The rows hold 7 crystals of space group I4/mmm. Their density, maximum atomic spin moment and mean nearest-neighbour distance are calculated values, obtained with PBE in VASP 6.6.1.

```
crystal    density (g/cm³)  max. spin moment of an atom (μB)  mean nearest-neighbour distance (Å)
KNi2S2                3.98                             0.314                                 2.47
Sc2VS4Cl2             2.19                             1.126                                 2.40
Al2Co2Ag              6.84                             1.185                                 2.53
AlCo2Ni               7.41                             1.282                                 2.51
Fe2Pd                 9.11                             2.788                                 2.62
Fe4Pd                 8.64                             2.851                                 2.51
GdCo2Si2              7.39                             6.797                                 2.43
```

GdCo2Si2 has the largest maximum atomic spin moment in the table, 6.797 μB. KNi2S2 has the smallest maximum atomic spin moment, 0.314 μB. Density and maximum atomic spin moment go together, as a rule. A higher density mostly comes with a larger maximum atomic spin moment. One exception is Fe2Pd. Its density is higher than that of GdCo2Si2, 9.11 g/cm³ against 7.39 g/cm³. Yet its maximum atomic spin moment is smaller, 2.788 μB against 6.797 μB. Measured volumes are usually slightly smaller than those from PBE. So its densities are slightly too low.